For 10 crystals that contain lutetium, density, maximum zone-centre phonon frequency without LO shift and minimum optical phonon frequency were calculated with PET-MAD-S 1.6, using UPET. The results are tabulated below.

```
crystal	structure	density (g/cm³)	max. phonon at Γ, no LO shift (cm⁻¹)	min. optical phonon at Γ (cm⁻¹)
RbLuF4	R-3m	5.71	468.4	65.01
CsLuF4	R-3m	6.00	478.9	53.78
Lu3InC	Pm-3m	10.15	420.8	92.27
KLuF4	R-3m	5.26	463.7	84.66
LuTiNbAl	Pmm2	7.32	286.7	76.70
Lu3ScAg4	Im-3m	9.67	164.3	36.53
Lu4Cu4Se7S	Imm2	6.40	310.6	-28.62
NaLuO2	R-3m	7.37	476.1	139.52
Lu3AlC	Pm-3m	9.06	438.2	90.91
NaLuS2	R-3m	5.05	289.8	125.10
```

In this set, maximum zone-centre phonon frequency without LO shift does not follow minimum optical phonon frequency in any clear way. Minimum optical phonon frequency ranges from -28.62 cm⁻¹ for Lu4Cu4Se7S to 139.52 cm⁻¹ for NaLuO2. Down the group, minimum optical phonon frequency falls at each step: KLuF4 84.66 cm⁻¹, RbLuF4 65.01 cm⁻¹, CsLuF4 53.78 cm⁻¹.

A minus sign in the phonon frequency column denotes an imaginary frequency, which indicates that the structure is not stable in its current form.